Crystals that contain magnesium: band gap and net spin moment per atom

Calculations with mBJ in VASP 6.6.1 gave the band gap and net spin moment per atom of 8 crystals that contain magnesium shown in the table. Before the property calculations, each structure was relaxed with PBEsol. Mean atomic mass is derived from the formula, not from the calculations.

| crystal | structure | band gap (eV) | mean atomic mass (u) | net moment per atom (μB) |
|---|---|---|---|---|
| MgNiF4 | Cmmm | 6.505 | 26.5 | 0.333 |
| MgCoF4 | Cmmm | 6.066 | 26.5 | 0.500 |
| MgNiO2 | R-3m | 4.924 | 28.7 | 0.000 |
| Mg2FeNiF8 | Immm | 3.404 | 26.3 | 0.500 |
| MgFeF4 | Cmmm | 2.965 | 26.0 | 0.667 |
| MgCo2O3 | P3m1 | 1.902 | 31.7 | 1.000 |
| MgCr2Se4 | spinel | 1.461 | 63.5 | 0.857 |
| MgCr4CdSe8 | F-43m | 1.309 | 69.7 | 0.857 |

Net spin moment per atom ranges from 0.000 μB for MgNiO2 to 1.000 μB for MgCo2O3. Band gap and net spin moment per atom tend to move in opposite directions across the table. One exception: band gap is 1.902 eV for MgCo2O3 and 1.309 eV for MgCr4CdSe8, while net spin moment per atom is 1.000 μB for MgCo2O3 and 0.857 μB for MgCr4CdSe8, so the net spin moment per atom of MgCo2O3 is larger despite its larger band gap. Crystals that contain nickel (3 entries) have a mean net spin moment per atom of 0.278 μB, the others one of 0.776 μB.